Using r2SCAN in VASP, we calculated the mean nearest-neighbour distance, density and band gap of 6 crystals that contain yttrium, which the table below summarizes.

| crystal | structure | mean nearest-neighbour distance (Å) | density (g/cm³) | band gap (eV) |
|---|---|---|---|---|
| LaYTaNbO8 | C2 | 1.970 | 6.665 | 4.16 |
| YAl5N6 | C2/m | 2.033 | 4.552 | 2.42 |
| Ba2YCu3O8 | P4/mmm | 2.106 | 6.566 | 0.00 |
| Y3GaN4 | P3m1 | 2.152 | 4.964 | 1.14 |
| LiYS2 | R-3m | 2.733 | 3.256 | 2.38 |
| YTe | WC type | 3.119 | 6.065 | 0.00 |

YAl5N6 and LiYS2 have nearly the same band gap (2.42 eV and 2.38 eV) but clearly different values of the mean nearest-neighbour distance (2.033 Å and 2.733 Å). Where the band gap is larger, the mean nearest-neighbour distance is usually smaller. The trend does not hold for LiYS2 and Ba2YCu3O8. Although the band gap of LiYS2 is larger (2.38 eV compared with 0.00 eV), its mean nearest-neighbour distance is larger, at 2.733 Å against 2.106 Å.